**Results for crystals with the antifluorite structure that contain molybdenum (density and volume per atom)**

I calculated the density and volume per atom of 7 crystals with the antifluorite structure that contain molybdenum with PBE, using VASP 6.6.1, and the values are collected in the table below. The mean atomic mass is not something I calculated. It follows directly from the formula.

```
crystal  density (g/cm³)  mean atomic mass (u)  volume per atom (Å³)
Sc2Mo               4.51                    62                  22.8
Zr2Mo               6.75                    93                  22.8
Cd2Mo               7.68                   107                  23.1
Mo2Ge               8.33                    88                  17.6
Mo2Te               8.72                   106                  20.3
Ru2Mo               9.73                    99                  16.9
Ta2Mo              12.37                   153                  20.5
```

There is a loose tendency for crystals with a higher mean atomic mass to have a higher density too. An exception I noticed is Cd2Mo: its mean atomic mass of 107 u is above the 99 u of Ru2Mo, but its density, 7.68 g/cm³, is lower than the 9.73 g/cm³ I get for Ru2Mo. Cd2Mo has the heavier atoms, yet it is less dense than Ru2Mo. This comes from the larger volume per atom, 23.1 Å³ compared with 16.9 Å³. The density ranges from 4.51 g/cm³ for Sc2Mo up to 12.37 g/cm³ for Ta2Mo.